This table covers 10 crystals that contain arsenic. Its columns give the density and longitudinal speed of sound, computed with SG4 using VASP. We should keep in mind that not all of these crystals may be makeable. Calculations of this kind cannot show that. Some exist only on paper.

```
crystal              density (g/cm³)  longitudinal speed of sound (km/s)
In2SbAs (Pmn2_1)                5.67                               3.711
Ga2In5As7 (R3m)                 5.53                               4.152
Al4GaAs3P2 (I-4m2)              3.55                               6.138
In2SbAs (P-4m2)                 5.66                               3.707
AlTlAsP (R3m)                   5.67                               4.308
Al4GaAs3N2 (I-4m2)              4.20                               6.380
InAs (zinc blende)              5.60                               4.018
InCdAsTe (R3m)                  5.75                               3.534
In2SbAs (Pmm2)                  5.67                               3.709
Al4GaSb2As3 (I-4m2)             4.29                               5.064
```

Put the longitudinal speed of sound next to the density. Where the longitudinal speed of sound is higher, the density is mostly lower. In2SbAs (Pmn2_1) and In2SbAs (P-4m2) break the pattern. The longitudinal speed of sound of In2SbAs (Pmn2_1) is higher: 3.711 km/s against 3.707 km/s. But its density is higher: 5.67 g/cm³ against 5.66 g/cm³. InCdAsTe has the highest density here, 5.75 g/cm³. Al4GaAs3P2 has the lowest, 3.55 g/cm³.